Calculated mean nearest-neighbour distance, electron affinity, minimum direct gap and ionisation energy of films that contain magnesium

For 12 films that contain magnesium, the mean nearest-neighbour distance, electron affinity, minimum direct gap and ionisation energy were calculated with PBE in SIESTA 5.4.2. The values are given below.

| crystal | crystal structure | film | mean nearest-neighbour distance (Å) | electron affinity (eV) | minimum direct gap (eV) | ionisation energy (eV) |
|---|---|---|---|---|---|---|
| Mg3Bi2(11-20) | P-3m1 | 4.7 Å | 2.94 | 3.207 | 1.2 | 4.342 |
| BaMgAg2O4(001) | – | 9 Å, Mg at the surface | 2.10 | 4.445 | 0.4 | 4.879 |
| Mg2CdO3(110) | I4/mmm | 8.9 Å | 2.16 | 3.076 | 2.0 | 4.475 |
| MgZnHgS3(11-20) | P3m1 | 4.0 Å | 2.34 | 3.332 | 2.7 | 6.021 |
| MgTiNi2Bi2(11-20) | R3m | 4.3 Å | 2.45 | 3.586 | 0.4 | 3.885 |
| CaMg2Bi2(11-20) | P-3m1 | 4.7 Å | 2.99 | 2.889 | 1.4 | 4.327 |
| MgZn2O3(001) | Immm | 13.5 Å | 2.11 | 4.591 | 0.8 | 5.368 |
| Mg2Sn2TeSeC2(11-20) | – | 8 Å, Se at the surface | 2.30 | 4.126 | 0.2 | 4.283 |
| CaMg2BiAs(11-20) | – | 10 Å, As at the surface | 2.81 | 2.913 | 0.7 | 3.631 |
| MgTe(10-10) | P6_422 | 10.3 Å | 2.79 | 3.742 | 2.0 | 5.600 |
| MgSnAs2(11-20) | R3m | 4.3 Å | 2.58 | 4.096 | 1.3 | 5.341 |
| Na2MgSn(10-10) | P6_3/mmc | 4.3 Å | 2.92 | 2.074 | 0.3 | 2.339 |

As a rule, the electron affinity falls as the mean nearest-neighbour distance rises in this table. Against the tendency, the electron affinity of MgTe(10-10) is larger than that of Mg2CdO3(110) (3.742 eV against 3.076 eV), although MgTe(10-10) has the larger mean nearest-neighbour distance (2.79 Å against 2.16 Å).